**Crystals of space group Fm-3m: density of states near the Fermi level, minimum optical phonon frequency and maximum zone-centre phonon frequency without LO shift**

Please find below the density of states near the Fermi level, minimum optical phonon frequency and maximum zone-centre phonon frequency without LO shift of 11 crystals of space group Fm-3m, which I calculated with PBE in VASP.

| crystal | DOS within 0.2 eV of the Fermi level (states/eV per atom) | min. optical phonon at Γ (cm⁻¹) | max. phonon at Γ, no LO shift (cm⁻¹) |
|---|---|---|---|
| Ba2FeMoO6 | 0.21 | 115 | 676 |
| TaRuPb2O6 | 0.33 | -107 | 778 |
| Li3Cd | 0.46 | 172 | 343 |
| FeCu2H6 | 0.50 | -578 | 1888 |
| W3Mo | 0.52 | 169 | 214 |
| Mg7Mn | 0.68 | 106 | 277 |
| Ni3Sb | 0.68 | 156 | 220 |
| Fe3Pb | 0.98 | 144 | 213 |
| CoCu3 | 1.44 | 173 | 238 |
| Ni3Ag | 1.48 | 157 | 227 |
| LaSc3 | 1.65 | 99 | 180 |

There is a general tendency for the density of states near the Fermi level to be lower where the maximum zone-centre phonon frequency without LO shift is higher. An exception can be seen in CoCu3, whose maximum zone-centre phonon frequency without LO shift (238 cm⁻¹) is higher than that of W3Mo (214 cm⁻¹), while its density of states near the Fermi level (1.44 states/eV per atom) is higher than that of W3Mo (0.52 states/eV per atom). In the table, LaSc3 has the highest density of states near the Fermi level and Ba2FeMoO6 the lowest density of states near the Fermi level, with values of 1.65 states/eV per atom and 0.21 states/eV per atom respectively.

For the phonon frequencies in the table, a minus sign marks an imaginary frequency. A structure with such a frequency is not stable as it stands.